**Crystals of three elements and their computed Young's modulus and maximum zone-centre phonon frequency without LO shift**

This table covers 9 crystals of three elements. The columns give Young's modulus and maximum zone-centre phonon frequency without LO shift, calculated with PBEsol using VASP 6.6.1.

| crystal | structure | Young's modulus (GPa) | max. phonon at Γ, no LO shift (cm⁻¹) |
|---|---|---|---|
| Si3GeO8 | Pmmm | 457.79 | 912.63 |
| Si3SnC4 | Pmm2 | 360.83 | 841.89 |
| Al3InN4 | Cm | 241.55 | 727.86 |
| Co2AgMo | P4/mmm | 214.15 | 264.59 |
| AlCoCu | I4mm | 208.69 | 328.37 |
| HfCoSi | half-Heusler | 136.53 | 271.26 |
| NaMgF3 | cubic perovskite | 114.01 | 550.14 |
| Zn4Te3Se | Pmm2 | 64.52 | 207.18 |
| KAlSi | half-Heusler | 40.30 | 303.35 |

Si3GeO8 has the highest Young's modulus in the table, at 457.79 GPa. KAlSi has the lowest, at 40.30 GPa. On the whole, the maximum zone-centre phonon frequency without LO shift follows the Young's modulus upward. Co2AgMo and NaMgF3 go against the tendency. The Young's modulus is higher for Co2AgMo, at 214.15 GPa against 114.01 GPa. Its maximum zone-centre phonon frequency without LO shift is still lower, at 264.59 cm⁻¹ against 550.14 cm⁻¹.